Crystals that contain titanium, calculated maximum zone-centre phonon frequency without LO shift and volume per atom

Below are the maximum zone-centre phonon frequency without LO shift and volume per atom of 19 crystals that contain titanium. The values come from HSE06 calculations done in the unnamed code, not from measurement.

\begin{tabular}{lrrr}
\hline
crystal & structure & max. phonon at Γ, no LO shift (cm⁻¹) & volume per atom (Å³) \\
\hline
Ti2TaMo3 & P4/mmm & 256.31 & 15.874 \\
Ti3Sn & Cu3Au type & 259.06 & 17.819 \\
TiNi4Ge3 & Im-3m & 268.60 & 12.447 \\
Ti2V & Cmcm & 285.41 & 15.720 \\
Ti2CuMo & P4/mmm & 303.43 & 15.181 \\
Ti2GaMo & P4/mmm & 312.36 & 15.722 \\
TiSe2 & P4\_2/mnm & 331.48 & 22.509 \\
Ti3Ru & Cmcm & 335.49 & 15.546 \\
Ti3NbGe2 & I4mm & 384.90 & 16.098 \\
TiS2 & rutile & 413.45 & 19.427 \\
TiSi & Pnma & 472.87 & 14.559 \\
HfTi3CN3 & Pm-3m & 622.04 & 10.109 \\
ScTiN2 & R-3m & 646.83 & 10.160 \\
TiMo2N & P4/nmm & 651.74 & 12.568 \\
TiTa2N & P4/nmm & 677.52 & 14.090 \\
Ba2TiTaO6 & Fm-3m & 743.70 & 13.146 \\
HfTiZn2O6 & R3 & 778.16 & 10.858 \\
TiO2 & rutile & 828.80 & 10.297 \\
Ti2SiGeO8 & I-4m2 & 988.28 & 9.984 \\
\hline
\end{tabular}

At the top of the range in volume per atom sits TiSe2 with 22.509 Å³, and at the bottom Ti2SiGeO8 with 9.984 Å³. In most cases, the crystal with the larger volume per atom has the lower maximum zone-centre phonon frequency without LO shift. Against the tendency, the maximum zone-centre phonon frequency without LO shift of TiS2 is higher than that of TiNi4Ge3 (413.45 cm⁻¹ against 268.60 cm⁻¹), even though TiS2 has the larger volume per atom (19.427 Å³ against 12.447 Å³). Although the volume per atom of HfTi3CN3 (10.109 Å³) is close to that of Ti2SiGeO8 (9.984 Å³), their maximum zone-centre phonon frequency without LO shift differs clearly, 622.04 cm⁻¹ for HfTi3CN3 and 988.28 cm⁻¹ for Ti2SiGeO8.